Molybdenum vacancies in crystals that contain nitrogen: defect formation energy, maximum shift of a host atom, density of states near the Fermi level and outward shift of the neighbours

We report calculated defect formation energy, maximum shift of a host atom, density of states near the Fermi level and outward shift of the neighbours for 19 molybdenum vacancies in crystals that contain nitrogen. Calculations used PBEsol in VASP.

```
crystal    crystal structure                                              defect  defect formation energy (eV)  max. shift of a host atom (Å)  DOS within 0.4 eV of the Fermi level (states/eV per atom)  mean outward shift of neighbours (Å)
Nb3MoN4                 Pmm2                        Mo vacancy, cell of 31 atoms                         1.354                          0.124                                                        0.2                                   0.1
TaWMoN3                   R3                        Mo vacancy, cell of 23 atoms                        -0.997                          0.082                                                        0.3                                   0.1
Ta2Mo2CN3               P3m1          Mo vacancy (next to 6 N), cell of 31 atoms                         2.007                          0.141                                                        0.3                                   0.0
TaMo3N4                P-6m2          Mo vacancy (site 2 of 2), cell of 31 atoms                         1.028                          0.096                                                        0.4                                   0.0
NbMo3N4                P-6m2          Mo vacancy (site 2 of 2), cell of 31 atoms                         1.136                          0.096                                                        0.4                                   0.0
La2TiMoN4              P-6m2                        Mo vacancy, cell of 31 atoms                         5.415                          0.176                                                        0.4                                   0.2
TiNb2MoN4               P2/m                        Mo vacancy, cell of 31 atoms                         2.225                          0.153                                                        0.4                                   0.1
WMo3N4                 P-3m1          Mo vacancy (site 2 of 2), cell of 31 atoms                         0.241                          0.093                                                        0.4                                   0.0
TaWMo2N4                P2/m          Mo vacancy (site 1 of 2), cell of 31 atoms                         0.721                          0.087                                                        0.4                                   0.0
TiMo3CN3                P3m1          Mo vacancy (site 2 of 3), cell of 31 atoms                         4.779                          0.270                                                        0.4                                   0.1
ZrMoN2                 P-6m2                        Mo vacancy, cell of 31 atoms                         0.194                          0.398                                                        0.4                                   0.2
VMoN2                  P-3m1                        Mo vacancy, cell of 35 atoms                         1.854                          0.112                                                        0.4                                   0.0
WMoN2                  P-6m2                        Mo vacancy, cell of 31 atoms                        -0.387                          0.122                                                        0.5                                   0.0
W2Mo3N5                P-6m2          Mo vacancy (site 1 of 2), cell of 39 atoms                         0.054                          0.128                                                        0.5                                   0.0
TiMoCN                  P3m1  Mo vacancy (next to 3 C and 3 N), cell of 31 atoms                         5.286                          0.229                                                        0.5                                   0.1
TiMoN2                  P3m1          Mo vacancy (site 2 of 2), cell of 31 atoms                         1.542                          0.119                                                        0.5                                   0.0
TaW2MoN4                P3m1                        Mo vacancy, cell of 31 atoms                         1.359                          0.182                                                        0.5                                   0.1
CrMo2N3                P-6m2                        Mo vacancy, cell of 23 atoms                         0.690                          0.088                                                        0.6                                   0.0
RuMoN2              P6_3/mmc                        Mo vacancy, cell of 31 atoms                         1.306                          0.335                                                        0.7                                   0.1
```

The data show a general trend of maximum shift of a host atom rising with outward shift of the neighbours. For the Mo vacancy in TaWMoN3 and the Mo vacancy in Ta2Mo2CN3 the trend does not hold: the Mo vacancy in TaWMoN3 has the larger outward shift of the neighbours (0.1 Å, 0.0 Å for the Mo vacancy in Ta2Mo2CN3), and its maximum shift of a host atom of 0.082 Å is smaller than the 0.141 Å of the Mo vacancy in Ta2Mo2CN3. The maximum shift of a host atom ranges from 0.082 Å for the Mo vacancy in TaWMoN3 to 0.398 Å for the Mo vacancy in ZrMoN2.